Change in volume per atom, substitution energy and distance to the site's neighbours of point defects in crystals that contain cobalt

We calculated the change in volume per atom, substitution energy and distance to the site's neighbours of 8 point defects in crystals that contain cobalt with r2SCAN, using VASP. The results are collected in the table.

| crystal | crystal structure | defect | change in volume (%) | substitution energy (eV) | mean distance to neighbours (Å) |
|---|---|---|---|---|---|
| Al7Co | P2/m | Cu-doped, cell of 32 atoms | -1.0 | -0.21 | 2.7724 |
| AlFeCo2 | Heusler | Ir-doped, cell of 32 atoms | 1.6 | -0.58 | 2.5168 |
| TaCo6W | P4/mmm | Fe-doped, cell of 32 atoms | 0.8 | -0.58 | 2.4997 |
| Ti3Co3SiGe2 | P-6 | Ga-doped, cell of 27 atoms | 0.1 | 0.41 | 2.4928 |
| CoSi2 | fluorite | Ir-doped, cell of 24 atoms | 2.7 | -0.15 | 2.4295 |
| Co9S8 | Fm-3m | Ni-doped, cell of 34 atoms | 1.0 | 0.23 | 2.3686 |
| Co3NiSi8 | Pm-3m | As-doped, cell of 24 atoms | 1.0 | 0.83 | 2.3222 |
| CoNi2Si6 | Immm | Fe-doped, cell of 36 atoms | 0.1 | 0.46 | 2.2909 |

Fe-doped TaCo6W and Ga-doped Ti3Co3SiGe2 had nearly the same distance to the site's neighbours (2.4997 Å and 2.4928 Å) but clearly different substitution energies (-0.58 eV and 0.41 eV). The distance to the site's neighbours and the substitution energy mostly moved in opposite directions: where the distance to the site's neighbours was larger, the substitution energy was usually lower. Comparing Cu-doped Al7Co with Fe-doped TaCo6W gave an exception. Cu-doped Al7Co had a larger distance to the site's neighbours, 2.7724 Å against 2.4997 Å, and still a substitution energy that was higher, -0.21 eV against -0.58 eV. Taking only the 4 crystals that contain silicon gave a mean substitution energy of 0.39 eV. The other crystals averaged -0.28 eV.

All defects were treated as neutral. Their energies refer to atoms exchanged with the pure elements.